Below are 9 crystals of space group R3. Their transverse speed of sound, bulk modulus, mean nearest-neighbour distance and shear modulus were computed at the MACE-MPA-0 level with MACE.

| crystal | transverse speed of sound (km/s) | bulk modulus (GPa) | mean nearest-neighbour distance (Å) | shear modulus (GPa) |
|---|---|---|---|---|
| LuAl3O6 | 4.1 | 192 | 1.91 | 101.2 |
| In3BiO6 | 2.6 | 132 | 2.19 | 50.5 |
| PdPt3Te3Se5 | 1.7 | 79 | 2.63 | 28.1 |
| Si5Ge2SnC4 | 3.4 | 126 | 2.02 | 49.5 |
| Ta2PbO6 | 2.5 | 81 | 2.04 | 54.9 |
| Mg2Zn2Ge3SnO12 | 3.5 | 155 | 1.95 | 67.7 |
| AlIn3S6 | 2.4 | 78 | 2.49 | 25.7 |
| MgSn2PbO6 | 2.6 | 108 | 2.13 | 46.5 |
| MgZn5O6 | 2.9 | 129 | 2.00 | 40.8 |

Compare any two crystals in the table. In most cases, the one with the higher transverse speed of sound also has the higher bulk modulus. An exception to the trend: Si5Ge2SnC4 has a higher transverse speed of sound than In3BiO6 (3.4 km/s against 2.6 km/s), but a lower bulk modulus (126 GPa against 132 GPa).